## Computed lattice parameter c, mean nearest-neighbour distance and electronic permittivity for crystals of space group P-31m

The table lists the lattice parameter c, mean nearest-neighbour distance and electronic permittivity of 6 crystals of space group P-31m, calculated with PBE in Quantum ESPRESSO.

| crystal | c (Å) | mean nearest-neighbour distance (Å) | electronic relative permittivity |
|---|---|---|---|
| Li2SnF6 | 4.6303 | 2.019 | 2.23 |
| Li2HfF6 | 4.6834 | 2.032 | 2.24 |
| Li2ZrF6 | 4.7009 | 2.041 | 2.31 |
| SrSb2O6 | 5.4568 | 2.089 | 3.51 |
| PbSb2O6 | 5.4693 | 2.094 | 4.51 |
| BaSb2O6 | 5.8602 | 2.110 | 3.52 |

Among these crystals, the electronic permittivity of PbSb2O6 is highest, at 4.51. That of Li2SnF6 is lowest, at 2.23. Crystals with a larger lattice parameter c tend to have a higher electronic permittivity as well.

The trend does not hold for BaSb2O6 and PbSb2O6. Although the lattice parameter c of BaSb2O6 is larger (5.8602 Å versus 5.4693 Å), its electronic permittivity, 3.52, is lower than that of PbSb2O6, 4.51. The 3 crystals that contain oxygen have a mean electronic permittivity of 3.85, the others one of 2.26.